Calculated mean nearest-neighbour distance and minimum optical phonon frequency for crystals of space group Amm2

This table covers 9 crystals of space group Amm2. Their mean nearest-neighbour distance and minimum optical phonon frequency were calculated in UPET at the PET-MAD-S 1.6 level. Mean atomic masses come from the chemical formulas, not from the calculations.

```
crystal    mean nearest-neighbour distance (Å)  mean atomic mass (u)  min. optical phonon at Γ (cm⁻¹)
PbZrO3                                  2.0976                 69.28                              −71
SnPbO3                                  2.1059                 74.78                              −60
ZrHf2TiN2                               2.1626                 87.35                               42
SiGe                                    2.3814                 50.36                               77
SiGe7                                   2.4320                 67.06                               61
PdPtSi                                  2.4461                109.86                               44
Ti3VSi8                                 2.4627                 34.94                              176
ZrTi2WSi8                               2.4994                 49.62                              111
TiTaAl4                                 2.7170                 56.12                              167
```

Looking across the table, minimum optical phonon frequency and mean nearest-neighbour distance mostly move together, a higher minimum optical phonon frequency usually meaning a larger mean nearest-neighbour distance. SiGe runs against this trend: its minimum optical phonon frequency is higher than that of PdPtSi (77 cm⁻¹ against 44 cm⁻¹), yet its mean nearest-neighbour distance, at 2.3814 Å, is smaller than the 2.4461 Å of PdPtSi. The highest minimum optical phonon frequency in the table belongs to Ti3VSi8 (176 cm⁻¹), the lowest to PbZrO3 (−71 cm⁻¹). Mean minimum optical phonon frequency: 124 cm⁻¹ for the 4 crystals that contain titanium, 10 cm⁻¹ for the others. Any negative frequency in this table is an imaginary one, and it shows that the crystal is not stable in this form.